Using the unnamed code with r2SCAN+rVV10, density, mean nearest-neighbour distance and formation energy were calculated for 11 crystals of space group Amm2 that contain nitrogen. The table gives the results. Mean atomic mass follows from the chemical formula alone and is given for comparison.

```
crystal	density (g/cm³)	mean nearest-neighbour distance (Å)	formation energy (eV/atom)	mean atomic mass (u)
Hf3Ge3N4O6	7.572	1.9411	-1.87	56.6
Ga2PN	4.252	1.9785	0.03	46.1
InBPN	4.179	1.9017	0.55	42.7
InB2PN2	3.912	1.6093	-0.06	32.6
GaBPN	3.321	1.7868	0.13	31.4
GaB2PN2	3.188	1.5766	-0.31	25.1
Al2PN	2.431	1.9639	-0.43	24.7
AlBPN	2.254	1.7648	-0.21	20.7
B4AsN3	3.022	1.5463	-0.34	20.0
AlB2PN2	2.311	1.5719	-0.54	17.9
B2PN	2.202	1.5793	-0.28	16.7
```

The mean nearest-neighbour distance mostly follows the mean atomic mass: the higher the one, the larger the other, with some exceptions. InB2PN2 and Al2PN go against this: InB2PN2 has the higher mean atomic mass (32.6 u against 24.7 u), yet its mean nearest-neighbour distance is smaller, 1.6093 Å against 1.9639 Å. GaB2PN2 is a further exception: its mean atomic mass of 25.1 u is higher than the 20.7 u of AlBPN, yet its mean nearest-neighbour distance, 1.5766 Å, is smaller than that of AlBPN (1.7648 Å).